**Calculated c-axis lattice thermal conductivity at 300 K, maximum zone-centre phonon frequency without LO shift and volume per atom for crystals of space group P4_2/mnm**

Below are 8 crystals of space group P4_2/mnm with their c-axis lattice thermal conductivity at 300 K, maximum zone-centre phonon frequency without LO shift and volume per atom. All values were calculated with r2SCAN using the unnamed code.

```
crystal  c-axis lattice thermal conductivity at 300 K (W/(m K))  max. phonon at Γ, no LO shift (cm⁻¹)  volume per atom (Å³)
MgO                                                          94                                   626                  12.3
Ga3Ru                                                         6                                   315                  17.5
MgS                                                          25                                   368                  23.6
Ga3Fe                                                         6                                   346                  15.5
Ga3Os                                                         6                                   308                  17.8
MgTe                                                          7                                   277                  35.2
GaN                                                         178                                   752                  11.9
MgSe                                                         12                                   316                  27.4
```

- Of all the entries, MgTe has the largest volume per atom, at 35.2 Å³. The smallest volume per atom, 11.9 Å³, is found for GaN.
- Where the maximum zone-centre phonon frequency without LO shift is higher, the volume per atom is mostly smaller.
- For MgS and Ga3Ru the order is different: MgS has the higher maximum zone-centre phonon frequency without LO shift (368 cm⁻¹ versus 315 cm⁻¹), while its volume per atom (23.6 Å³) is larger than that of Ga3Ru (17.5 Å³).
- Another exception is MgSe. Although it has a higher maximum zone-centre phonon frequency without LO shift than Ga3Os (316 cm⁻¹ compared with 308 cm⁻¹), its volume per atom of 27.4 Å³ is larger than the 17.8 Å³ found for Ga3Os.
- Ga3Ru and MgSe have nearly the same maximum zone-centre phonon frequency without LO shift (315 cm⁻¹ and 316 cm⁻¹) but clearly different volume per atom: 17.5 Å³ against 27.4 Å³.